Table of net spin moment per atom and density of states near the Fermi level for films with (110) faces

The values in this table are net spin moment per atom and density of states near the Fermi level for 9 films with (110) faces, calculated in Quantum ESPRESSO at the PBEsol level. For the structures themselves, a relaxation with PBE was done first, and these calculations start from it.

<table>
<tr><th>crystal</th><th>crystal structure</th><th>film</th><th>net moment per atom (μB)</th><th>DOS within 0.2 eV of the Fermi level (states/eV per atom)</th></tr>
<tr><td>CoPt(110)</td><td>P4/mmm</td><td>11.4 Å</td><td>1.199</td><td>1.3</td></tr>
<tr><td>MnNi2(110)</td><td>–</td><td>8 Å, Ni at the surface</td><td>1.608</td><td>1.1</td></tr>
<tr><td>Al3Co5Pt2(110)</td><td>–</td><td>10 Å, Pt at the surface</td><td>0.491</td><td>1.1</td></tr>
<tr><td>AlFe(110)</td><td>–</td><td>8 Å, Al at the surface</td><td>0.734</td><td>1.0</td></tr>
<tr><td>TiCo(110)</td><td>CsCl type</td><td>10.5 Å</td><td>0.104</td><td>0.9</td></tr>
<tr><td>FeNi(110)</td><td>P4/mmm</td><td>10.7 Å</td><td>1.714</td><td>0.9</td></tr>
<tr><td>MnGa(110)</td><td>P4/mmm</td><td>13.4 Å</td><td>1.399</td><td>0.6</td></tr>
<tr><td>Mn3Pt5Re2Sb5(110)</td><td>–</td><td>11 Å, Re at the surface</td><td>1.055</td><td>0.5</td></tr>
<tr><td>MnPtSb(110)</td><td>–</td><td>11 Å, Mn at the surface</td><td>1.367</td><td>0.4</td></tr>
</table>

Of all the entries, FeNi(110) comes out with the largest net spin moment per atom (1.714 μB) and TiCo(110) with the smallest (0.104 μB). In this table there is no clear relation between the density of states near the Fermi level and the net spin moment per atom. Averaged over the 3 entries that contain cobalt, the net spin moment per atom is 0.598 μB, compared with 1.313 μB for the remaining ones.